**Fermi velocity and density of states near the Fermi level for a set of crystals of space group P3m1**

For this exercise I calculated the Fermi velocity and density of states near the Fermi level of 7 crystals of space group P3m1 with LDA, running CP2K, and collected the results in the table below. For the structures themselves I relied on a prior relaxation with PBE. I did not calculate the mean atomic mass. It comes directly from the chemical formula.

| crystal | mean Fermi velocity (×10⁵ m/s) | mean atomic mass (u) | DOS within 0.2 eV of the Fermi level (states/eV per atom) |
|---|---|---|---|
| Tl2CO | 4.333 | 109.19 | 0.22 |
| VGaSnC | 2.537 | 62.85 | 0.63 |
| Ge3C | 4.534 | 57.48 | 0.19 |
| TiMoC | 2.011 | 51.94 | 0.65 |
| VGaGeC | 2.791 | 51.33 | 0.64 |
| VGaSiC | 2.616 | 40.19 | 0.65 |
| Si3C | 4.979 | 24.07 | 0.21 |

I find a steady decrease in the density of states near the Fermi level along VGaSiC 0.65 states/eV per atom, VGaGeC 0.64 states/eV per atom, VGaSnC 0.63 states/eV per atom, a series in which just one element moves down a group. I see a tendency for Fermi velocity and density of states near the Fermi level to move in opposite directions, with some exceptions. Among the exceptions I count VGaGeC and VGaSnC. Here the crystal with the higher Fermi velocity, VGaGeC (2.791 ×10⁵ m/s against 2.537 ×10⁵ m/s), has the higher density of states near the Fermi level (0.64 states/eV per atom against 0.63 states/eV per atom). Averaged over the 3 crystals that contain vanadium, the density of states near the Fermi level is 0.64 states/eV per atom, against 0.32 states/eV per atom for the rest.